The table lists 11 films with (11-20) faces with their surface energy and mean nearest-neighbour distance. All values come from PET-MAD-S 1.6 calculations run in UPET 0.3.1.

```
crystal            crystal structure   film  surface energy (J/m²)  mean nearest-neighbour distance (Å)
AgSnSe2(11-20)                  R-3m  4.1 Å                  0.334                               2.5784
AlGaSbAs(11-20)                 P3m1  8.5 Å                  0.517                               2.4893
Al2GaInSb4(11-20)                R3m  8.8 Å                  0.559                               2.6732
CuAuSn2(11-20)                 P-3m1  6.5 Å                  0.826                               2.6486
BeGeAs2(11-20)                   R3m  7.7 Å                  0.853                               2.2763
CuAg(11-20)                     R-3m  8.3 Å                  1.245                               2.5853
ScGaN2(11-20)                   P3m1  6.7 Å                  1.500                               1.9264
HfTiN2(11-20)                  P-6m2  6.0 Å                  2.755                               2.0539
TaNbN(11-20)                    P3m1  7.7 Å                  2.912                               2.0931
MgTiB4(11-20)                 P6/mmm  6.0 Å                  3.249                               1.9092
TiWCN(11-20)                    P3m1  4.3 Å                  3.457                               2.0374
```

TiWCN(11-20) has the highest surface energy here, 3.457 J/m². AgSnSe2(11-20) has the lowest, 0.334 J/m². Now compare the surface energy with the mean nearest-neighbour distance. Crystals whose surface energy is higher mostly have a smaller mean nearest-neighbour distance. This is a tendency, not a strict rule. Compare Al2GaInSb4(11-20) with AgSnSe2(11-20). The surface energy is 0.559 J/m² for Al2GaInSb4(11-20) and 0.334 J/m² for AgSnSe2(11-20). The mean nearest-neighbour distance is 2.6732 Å for Al2GaInSb4(11-20) and 2.5784 Å for AgSnSe2(11-20). So here the trend breaks, since the mean nearest-neighbour distance of Al2GaInSb4(11-20) is larger. Here is another exception. CuAuSn2(11-20) has the higher surface energy, 0.826 J/m² against 0.517 J/m² for AlGaSbAs(11-20). Still, its mean nearest-neighbour distance is larger: 2.6486 Å against 2.4893 Å. 3 of the crystals contain titanium. Their average surface energy comes to 3.154 J/m². The other crystals average 1.093 J/m².